The table lists the formation energy, density and minimum direct gap of 8 crystals that contain sodium, all calculated with PBEsol in GPAW 26.7.0.

| crystal | structure | formation energy (eV/atom) | density (g/cm³) | minimum direct gap (eV) |
|---|---|---|---|---|
| NaTlO2 | R-3m | -1.139 | 8.023 | 0.8 |
| NaPb2BiO6 | P4mm | -1.031 | 7.823 | 0.8 |
| Na2ZrMoO6 | R3 | -2.440 | 4.532 | 2.1 |
| NaYO2 | R-3m | -2.871 | 4.387 | 4.4 |
| Na2SnSe3 | P-1 | -0.738 | 4.217 | 1.1 |
| KNaLi2Te2 | Pmma | -1.010 | 3.401 | 2.0 |
| Na4HgP2 | R-3m | -0.349 | 3.241 | 1.1 |
| NaPCO | R3m | -0.454 | 1.595 | 3.2 |

NaTlO2 has the highest density in the table, 8.023 g/cm³, while NaPCO has the lowest, 1.595 g/cm³. Crystals with a higher formation energy tend to have a lower density, though not in every case. The trend fails for NaTlO2 and NaYO2. NaTlO2 leads in formation energy, -1.139 eV/atom to -2.871 eV/atom, and yet its density of 8.023 g/cm³ is higher than the 4.387 g/cm³ of NaYO2.